### On the work function, mean nearest-neighbour distance and density of states near the Fermi level of films with (010) faces

Calculations with PBEsol in Quantum ESPRESSO provide the work function, mean nearest-neighbour distance and density of states near the Fermi level of the 10 films with (010) faces gathered in the table below.

```json
[
  {"crystal": "Pd3Ir(010)", "crystal structure": "P2_1/m", "film": "7.7 Å", "work function (eV)": 5.290, "mean nearest-neighbour distance (Å)": 2.616, "DOS within 0.2 eV of the Fermi level (states/eV per atom)": 1.648},
  {"crystal": "TiMo(010)", "crystal structure": "–", "film": "9 Å, Ti at the surface", "work function (eV)": 4.720, "mean nearest-neighbour distance (Å)": 2.642, "DOS within 0.2 eV of the Fermi level (states/eV per atom)": 1.121},
  {"crystal": "TiW4(010)", "crystal structure": "Fmmm", "film": "6.7 Å", "work function (eV)": 4.896, "mean nearest-neighbour distance (Å)": 2.681, "DOS within 0.2 eV of the Fermi level (states/eV per atom)": 1.084},
  {"crystal": "YNi(010)", "crystal structure": "Pnma", "film": "8.2 Å", "work function (eV)": 3.465, "mean nearest-neighbour distance (Å)": 2.545, "DOS within 0.2 eV of the Fermi level (states/eV per atom)": 0.755},
  {"crystal": "TiNb2CN2(010)", "crystal structure": "Imm2", "film": "4.3 Å", "work function (eV)": 3.121, "mean nearest-neighbour distance (Å)": 2.109, "DOS within 0.2 eV of the Fermi level (states/eV per atom)": 0.581},
  {"crystal": "Cu2PdSn(010)", "crystal structure": "P2_1/m", "film": "4.4 Å", "work function (eV)": 4.623, "mean nearest-neighbour distance (Å)": 2.587, "DOS within 0.2 eV of the Fermi level (states/eV per atom)": 0.526},
  {"crystal": "TiAs2(010)", "crystal structure": "Pnnm", "film": "16.4 Å", "work function (eV)": 4.781, "mean nearest-neighbour distance (Å)": 2.559, "DOS within 0.2 eV of the Fermi level (states/eV per atom)": 0.485},
  {"crystal": "PtIrSi2(010)", "crystal structure": "P2_1/m", "film": "7.1 Å", "work function (eV)": 4.949, "mean nearest-neighbour distance (Å)": 2.342, "DOS within 0.2 eV of the Fermi level (states/eV per atom)": 0.451},
  {"crystal": "Ti4CN3(010)", "crystal structure": "C2/m", "film": "7.5 Å", "work function (eV)": 3.378, "mean nearest-neighbour distance (Å)": 2.022, "DOS within 0.2 eV of the Fermi level (states/eV per atom)": 0.395},
  {"crystal": "NiCu5(010)", "crystal structure": "Cmmm", "film": "15.9 Å", "work function (eV)": 4.760, "mean nearest-neighbour distance (Å)": 2.480, "DOS within 0.2 eV of the Fermi level (states/eV per atom)": 0.394}
]
```

The mean nearest-neighbour distance broadly follows the density of states near the Fermi level, so that crystals whose density of states near the Fermi level is higher tend to have a mean nearest-neighbour distance that is larger too. Compare Pd3Ir(010) and TiW4(010). Although the density of states near the Fermi level of Pd3Ir(010) is higher (1.648 states/eV per atom against 1.084 states/eV per atom), its mean nearest-neighbour distance (2.616 Å) is smaller than the 2.681 Å of TiW4(010). Although the density of states near the Fermi level of Ti4CN3(010) (0.395 states/eV per atom) is close to that of NiCu5(010) (0.394 states/eV per atom), the two are clearly apart in mean nearest-neighbour distance, with 2.022 Å against 2.480 Å.